### Results for crystals that contain titanium: effective electron mass and band gap

The table below lists the effective electron mass and band gap of 9 crystals that contain titanium, which I calculated with PBE in CP2K 2026.2. The crystal structures had been relaxed with PBEsol before these calculations. Unlike the other columns, the mean atomic mass came from the formula alone.

| crystal | electron mass (mₑ) | mean atomic mass (u) | band gap (eV) |
|---|---|---|---|
| ZrTiGe2O6 (Pmm2) | 0.44 | 38.03 | 1.567 |
| Ba2HfTiO6 (Amm2) | 2.32 | 59.70 | 2.754 |
| La2TiCdO6 (Fm-3m) | 0.49 | 53.41 | 1.853 |
| Mg2TiSiO6 (R3) | 2.16 | 22.06 | 3.465 |
| TiO2 (P6_3/mmc) | 1.00 | 26.62 | 3.330 |
| LiHfTiBiO6 (R3) | 0.87 | 53.83 | 2.664 |
| TiSiO4 (F-43m) | 3.53 | 23.32 | 4.049 |
| NaLaTi2O6 (P4/mmm) | 0.59 | 35.36 | 1.912 |
| TiSnN2 (Ima2) | 0.50 | 48.65 | 1.035 |

Crystals with a larger band gap mostly had a larger effective electron mass as well. ZrTiGe2O6 and TiSnN2 did not fit this. The band gap of ZrTiGe2O6 was larger (1.567 eV against 1.035 eV), but its effective electron mass was smaller, 0.44 mₑ against 0.50 mₑ. The smallest effective electron mass belonged to ZrTiGe2O6 (0.44 mₑ) and the largest effective electron mass to TiSiO4 (3.53 mₑ).

Measured band gaps are usually larger than those calculated with PBE. These results said nothing about whether each crystal can actually be made. Some of them exist only on paper.